Distance to the site's neighbours and change in volume per atom of point defects in crystals that contain arsenic

The table lists the distance to the site's neighbours and change in volume per atom of 14 point defects in crystals that contain arsenic, calculated with MACE-MPA-0 in MACE 0.3.16.

| crystal | crystal structure | defect | mean distance to neighbours (Å) | change in volume (%) |
|---|---|---|---|---|
| Al2Ga2AsN3 | Cm | 25% Pb | 2.2628 | 6.37 |
| Mn2As | P4/nmm | Bi-doped, cell of 24 atoms | 2.7638 | 3.79 |
| AlBAs2 | Cm | Ge-doped, cell of 32 atoms | 2.4670 | 3.05 |
| Cu3AsS4 | I-42m | Br-doped, cell of 32 atoms | 2.6551 | 2.27 |
| Ga5Sb2As3 | R3m | Sn-doped, cell of 30 atoms | 2.6416 | 1.85 |
| AlInAs2 | R3m | 7.14% Sn | 2.7064 | 1.73 |
| Ca2Mg4AsN3 | Cm | Zn-doped, cell of 30 atoms | 2.4718 | 1.60 |
| K5Sr2As3 | I4/mmm | Te-doped, cell of 30 atoms | 3.7764 | 1.50 |
| AlAs | zinc blende | 3.7% Bi | 2.7049 | 0.98 |
| Fe4AsP | P4mm | 25% Zn | 2.4876 | −0.20 |
| B2SbAs | R3m | P-doped, cell of 64 atoms | 2.0715 | −0.38 |
| RuSbAs | Pmn2_1 | 25% Mn, −1% biaxial strain in the (010) plane | 2.5415 | −0.43 |
| Ca3Hg3As2P | P3 | Si-doped, cell of 27 atoms | 3.0350 | −1.34 |
| MgAs2H4O8 | P-1 | P-doped, cell of 30 atoms | 1.5533 | −2.03 |

Across these crystals, distance to the site's neighbours and change in volume per atom vary without a clear connection. Al2Ga2AsN3 with 25% Pb has the largest change in volume per atom in the table (6.37 %), P-doped MgAs2H4O8 the smallest change in volume per atom (−2.03 %).